## Calculated volume per atom and band gap of crystals that contain yttrium

The table below lists 11 crystals that contain yttrium with their volume per atom and band gap. All values were calculated with PBE in Quantum ESPRESSO.

| crystal | volume per atom (Å³) | band gap (eV) |
|---|---|---|
| LaYTa2O8 (P2) | 13.3 | 4.0 |
| YIr2 (cubic Laves) | 18.1 | 0.0 |
| YAl8Ni4 (I4/mmm) | 14.5 | 0.0 |
| YSc2InN4 (C2/m) | 12.7 | 1.0 |
| YCoGe5 (P4/mmm) | 18.1 | 0.0 |
| YSc2InN4 (I-4m2) | 12.7 | 0.8 |
| YRu2ReSi2 (Cmmm) | 16.4 | 0.0 |
| La2Y2Bi3Sb (P4/mmm) | 33.8 | 0.0 |
| Y2Ni3AsCl (R3m) | 18.0 | 0.0 |
| LuYAl2O6 (Pmma) | 10.2 | 4.6 |
| Y2Te2Se (P-6m2) | 36.1 | 0.6 |

Crystals with a larger volume per atom tend to have a smaller band gap, though not in every case. An example that breaks the pattern: Y2Te2Se (volume per atom 36.1 Å³, band gap 0.6 eV) and YAl8Ni4 (volume per atom 14.5 Å³, band gap 0.0 eV). Although the volume per atom of Y2Te2Se is larger, its band gap is larger. The volume per atom ranges from 10.2 Å³ for LuYAl2O6 up to 36.1 Å³ for Y2Te2Se.